Table: maximum atomic spin moment and formation energy for crystals that contain oxygen

For 12 crystals that contain oxygen we calculated the maximum atomic spin moment and formation energy with PBEsol in VASP 6.6.1, and the results are in the table below.

```json
[
  {"crystal": "Ba3Mn2O8 (R-3m)", "max. spin moment of an atom (μB)": 1.6, "formation energy (eV/atom)": -2.418},
  {"crystal": "Mn4Co4CO (P4/mmm)", "max. spin moment of an atom (μB)": 2.5, "formation energy (eV/atom)": -0.048},
  {"crystal": "ScFeSb2O6 (R3m)", "max. spin moment of an atom (μB)": 4.0, "formation energy (eV/atom)": -1.841},
  {"crystal": "V2SiSnO8 (Imm2)", "max. spin moment of an atom (μB)": 1.1, "formation energy (eV/atom)": -2.293},
  {"crystal": "BaCrO3 (cubic perovskite)", "max. spin moment of an atom (μB)": 1.9, "formation energy (eV/atom)": -2.437},
  {"crystal": "RuGePb2O6 (I4/m)", "max. spin moment of an atom (μB)": 1.3, "formation energy (eV/atom)": -1.209},
  {"crystal": "BaMnO3 (P6_3cm)", "max. spin moment of an atom (μB)": 2.7, "formation energy (eV/atom)": -2.350},
  {"crystal": "Mn2MoGeO7 (Cm)", "max. spin moment of an atom (μB)": 4.3, "formation energy (eV/atom)": -1.739},
  {"crystal": "VFeO4 (Cmmm)", "max. spin moment of an atom (μB)": 1.4, "formation energy (eV/atom)": -1.918},
  {"crystal": "TaIr2RuO8 (Cmm2)", "max. spin moment of an atom (μB)": 0.2, "formation energy (eV/atom)": -1.453},
  {"crystal": "Ba3ZrRu2O9 (P4/mmm)", "max. spin moment of an atom (μB)": 1.3, "formation energy (eV/atom)": -2.397},
  {"crystal": "ZnNi3O4 (Pm-3m)", "max. spin moment of an atom (μB)": 0.9, "formation energy (eV/atom)": -0.749}
]
```

For these crystals, knowing the formation energy tells you little about the maximum atomic spin moment. The 4 crystals that contain barium have a mean formation energy of -2.401 eV/atom, the others one of -1.406 eV/atom.